### Calculated volume per atom and density of crystals that contain selenium

The volume per atom and density given here for 10 crystals that contain selenium were calculated, with PBEsol as the method and VASP 6.6.1 as the code. Keep in mind that the mean atomic mass comes from the formula alone, not from the calculations.

| crystal | structure | volume per atom (Å³) | density (g/cm³) | mean atomic mass (u) |
|---|---|---|---|---|
| MgSe | Imm2 | 26.23 | 3.269 | 51.6 |
| SiSe2 | Ibam | 28.37 | 3.629 | 62.0 |
| SnSe | wurtzite | 32.93 | 4.984 | 98.8 |
| SnSe2 | I4_1/amd | 28.05 | 5.459 | 92.2 |
| In3Se | Cu3Au type | 25.51 | 6.891 | 105.9 |
| SrPd3Se4 | P-43m | 21.41 | 7.007 | 90.3 |
| Sn3Se | Fm-3m | 24.44 | 7.391 | 108.8 |
| Bi2Se3 | R-3m | 28.17 | 7.721 | 131.0 |
| PtSe2 | Ibam | 20.80 | 9.394 | 117.7 |
| MoSe | CsCl type | 15.04 | 9.656 | 87.5 |

At the top of the range in volume per atom sits SnSe with 32.93 Å³, and at the bottom MoSe with 15.04 Å³. As a rule, the volume per atom tends to be smaller where the density is higher. An example that does not fit is Bi2Se3, whose density (7.721 g/cm³) is higher than that of In3Se (6.891 g/cm³), although its volume per atom (28.17 Å³) is larger than that of In3Se (25.51 Å³). Comparing Bi2Se3 with In3Se, the larger volume per atom belongs to Bi2Se3, but so does the heavier mean atomic mass (131.0 u against 105.9 u). Density is mean atomic mass over volume per atom, and here the mass wins, so Bi2Se3 is the denser of the two. If we take only the 3 crystals that contain tin, the mean volume per atom is 28.47 Å³, compared with 23.65 Å³ for the remaining ones.